# Table of minimum direct gap and ionisation energy for films with (010) faces

For 11 films with (010) faces, the table gives the minimum direct gap and ionisation energy as calculated with PW91 in SIESTA 5.4.2. The geometries come from an earlier relaxation with PBE.

| crystal | crystal structure | film | minimum direct gap (eV) | ionisation energy (eV) |
|---|---|---|---|---|
| GeSnO4(010) | Cmmm | 6.6 Å | 1.2 | 7.59 |
| Sc2Se3(010) | Pnma | 7.6 Å | 1.6 | 6.14 |
| GeSe2(010) | Fdd2 | 16.1 Å | 1.0 | 5.68 |
| Ta2O5(010) | Pmmn | 19.7 Å | 1.8 | 5.38 |
| CoP2(010) | P2_1/c | 5.5 Å | 0.6 | 5.20 |
| AlGa2As3(010) | Imm2 | 18.3 Å | 1.1 | 5.00 |
| Al3Ga2Sb3As2(010) | Cm | 8.5 Å | 1.0 | 4.81 |
| BaAu2PbO4(010) | C2/m | 7.6 Å | 0.2 | 4.58 |
| Ti2N2O(010) | Cmc2_1 | 6.1 Å | 2.1 | 4.50 |
| YScInN3(010) | Imm2 | 9.5 Å | 1.4 | 3.74 |
| Ba6SiGeI4(010) | Fdd2 | 3.6 Å | 0.9 | 1.91 |

In this table, the minimum direct gap and the ionisation energy are not related in any clear way. Of the crystals in the table, Ti2N2O(010) has the largest minimum direct gap, 2.1 eV, and BaAu2PbO4(010) the smallest minimum direct gap, 0.2 eV.